Using VASP 6.6.1 at the PBEsol level, we calculated the mean nearest-neighbour distance, melting point, bulk modulus and elastic constant C11 of 12 crystals that contain copper. The values are listed below. Melting points come from a machine-learned potential, with a correction to PBEsol.

| crystal | structure | mean nearest-neighbour distance (Å) | melting point (K) | bulk modulus (GPa) | C11 (GPa) |
|---|---|---|---|---|---|
| Hf2Cu | I4/mmm | 2.80 | 1512.5 | 131.2 | 218.8 |
| GaCuS2 | I-42d | 2.28 | 1323.5 | 87.6 | 118.5 |
| AlCuS2 | I-42d | 2.27 | 1302.0 | 91.0 | 119.7 |
| CaCu5 | P6/mmm | 2.54 | 1265.7 | 105.5 | 150.8 |
| MgCu2 | cubic Laves | 2.60 | 1167.2 | 104.9 | 153.4 |
| CuInS2 | I-42d | 2.33 | 1132.4 | 75.8 | 96.2 |
| Cu2O | Pn-3m | 1.83 | 1104.7 | 130.1 | 140.0 |
| GaCuSe2 | I-42d | 2.40 | 1093.2 | 70.7 | 96.4 |
| Cu2ZnSnS4 | I-42m | 2.30 | 976.2 | 79.5 | 103.3 |
| GaCuTe2 | I-42d | 2.57 | 857.2 | 56.0 | 79.2 |
| Cu2ZnSnSe4 | I-42m | 2.42 | 784.7 | 66.0 | 85.8 |
| CdCu2SiTe4 | I-42m | 2.58 | 698.5 | 55.9 | 76.0 |

At the top of the range for melting point is Hf2Cu, with 1512.5 K. At the bottom is CdCu2SiTe4, with 698.5 K. Crystals with a higher elastic constant C11 tend to have a higher melting point as well, although the trend is not perfect. MgCu2 and GaCuS2 go against this tendency. The elastic constant C11 is higher for MgCu2 (153.4 GPa) than for GaCuS2 (118.5 GPa), whereas the melting point of MgCu2, 1167.2 K, is lower than that of GaCuS2, 1323.5 K. The melting point decreases steadily along the series GaCuS2 1323.5 K, GaCuSe2 1093.2 K, GaCuTe2 857.2 K, in which a single element is replaced by the next one down its group.